Calculated values of elastic constant C33 and volume per atom for 6 crystals of two elements follow. Method: MACE-MPA-0. Program: MACE 0.3.16.

| crystal | C33 (GPa) | volume per atom (Å³) |
|---|---|---|
| CaGe2 (R-3m) | 93.37 | 24.0 |
| Li9Sn4 (P6_3/mmc) | 79.70 | 19.0 |
| LiAg2 (P-62m) | 115.89 | 16.9 |
| NiRu2 (P-62m) | 469.78 | 13.0 |
| Co2Ir (CdI2 type) | 444.96 | 12.4 |
| Fe5Ni4 (I4/mmm) | 193.98 | 11.6 |

CaGe2 has the largest volume per atom in the table (24.0 Å³), Fe5Ni4 the smallest volume per atom (11.6 Å³). The elastic constant C33 mostly falls as the volume per atom rises, being lower in crystals whose volume per atom is larger. Against this, NiRu2 has a larger volume per atom than Fe5Ni4 (13.0 Å³ against 11.6 Å³) but a higher elastic constant C33 (469.78 GPa against 193.98 GPa).